**The volume per atom and density of crystals that contain gallium**

The table below gives the volume per atom and density of 7 crystals that contain gallium, calculated with PET-OMAD-S in UPET 0.3.1. Mean atomic masses are taken from the formulae and do not come from the calculations.

| crystal | mean atomic mass (u) | volume per atom (Å³) | density (g/cm³) |
|---|---|---|---|
| Sc3GaN4 (P-6m2) | 32.58 | 12.632 | 4.28 |
| Sc3Zn2Ga3CdO12 (Cm) | 37.10 | 11.546 | 5.34 |
| Ga3BiP2 (P3m1) | 80.02 | 23.430 | 5.67 |
| AlGa2InAs2P2 (Pm) | 61.63 | 22.757 | 4.50 |
| MgGaAu2 (P6_3/mmc) | 121.99 | 17.800 | 11.38 |
| Ga2PN (Pmn2_1) | 46.11 | 15.234 | 5.03 |
| Al2GaInSbAs3 (Pm) | 73.13 | 25.573 | 4.75 |

Where the volume per atom is larger, the mean atomic mass is generally higher too. One departure from the tendency involves Al2GaInSbAs3 and MgGaAu2. Although Al2GaInSbAs3 has the larger volume per atom of the two, at 25.573 Å³ against 17.800 Å³, its mean atomic mass of 73.13 u is lower than the 121.99 u of MgGaAu2. At 25.573 Å³, the volume per atom of Al2GaInSbAs3 is the largest in the table. The volume per atom of Sc3Zn2Ga3CdO12, at 11.546 Å³, is the smallest.